### Crystals of three elements, mean nearest-neighbour distance and formation energy

Values for mean nearest-neighbour distance and formation energy of 11 crystals of three elements come from PET-OMAD-S calculations run in UPET 0.3.1. Mean atomic mass comes straight from the formula, not from the calculations.

| crystal | structure | mean nearest-neighbour distance (Å) | mean atomic mass (u) | formation energy (eV/atom) |
|---|---|---|---|---|
| HgPb3Se4 | P-43m | 2.772 | 142.26 | -0.247 |
| Ge5Sn2Se7 | C2/m | 2.762 | 82.38 | -0.289 |
| Ta3Nb3Al2 | R32 | 2.649 | 109.44 | -0.152 |
| In5AuSe8 | F-43m | 2.629 | 100.20 | -0.426 |
| Sn4SeS7 | R3m | 2.584 | 64.85 | -0.424 |
| Pd4SiGe3 | I4mm | 2.524 | 83.96 | -0.485 |
| AlGa5As6 | P3m1 | 2.453 | 68.76 | -0.327 |
| Si2GeSn | P3m1 | 2.451 | 61.88 | 0.101 |
| AlSiP3 | Pnma | 2.261 | 29.60 | -0.338 |
| Ta5MoN6 | Pmm2 | 2.201 | 90.40 | -1.232 |
| Sc7BN8 | Cmmm | 2.132 | 27.35 | -1.584 |

At 2.772 Å, the mean nearest-neighbour distance of HgPb3Se4 is the largest here. The mean nearest-neighbour distance of Sc7BN8, 2.132 Å, is the smallest. Crystals with a higher mean atomic mass mostly have a larger mean nearest-neighbour distance too. Compare Ta5MoN6 and Sn4SeS7: the mean atomic mass of Ta5MoN6 is higher (90.40 u against 64.85 u), while its mean nearest-neighbour distance is smaller (2.201 Å against 2.584 Å).